**Films that contain manganese: net spin moment per atom and work function**

Each of the 11 films that contain manganese below appears with its net spin moment per atom and work function, computed with PBE in CP2K. With PBEsol, the crystal structures had been relaxed prior to the calculations reported here.

| crystal | crystal structure | film | net moment per atom (μB) | work function (eV) |
|---|---|---|---|---|
| Mn2AlGaGe2(001) | – | 12 Å, Ga at the surface | 0.8 | 4.903 |
| MnSe(10-10) | NiAs type | 6.5 Å | 2.1 | 4.744 |
| Mn2AlInGe2(001) | – | 12 Å, In at the surface | 0.6 | 4.592 |
| MnTeS(100) | Pca2_1 | 5.9 Å | 1.0 | 4.587 |
| MnSb(11-20) | NiAs type | 4.0 Å | 1.5 | 4.440 |
| MnSn2(101) | I4/mcm | 6.2 Å | 0.9 | 4.299 |
| MnCoSb4(110) | P2/m | 5.7 Å | 0.1 | 4.288 |
| MnFeNi3(100) | – | 7 Å, Mn at the surface | 1.7 | 4.225 |
| Mn2Sb(100) | P4/nmm | 7.7 Å | 2.1 | 4.043 |
| BaNbMnAs2(100) | I-4m2 | 8.0 Å | 0.4 | 3.675 |
| LaMnAs(100) | – | 8 Å, La at the surface | 0.6 | 2.624 |

Although the work function of MnCoSb4(110) (4.288 eV) is close to that of MnFeNi3(100) (4.225 eV), their net spin moment per atom differs clearly, at 0.1 μB and 1.7 μB. Between work function and net spin moment per atom, the table shows no evident trend.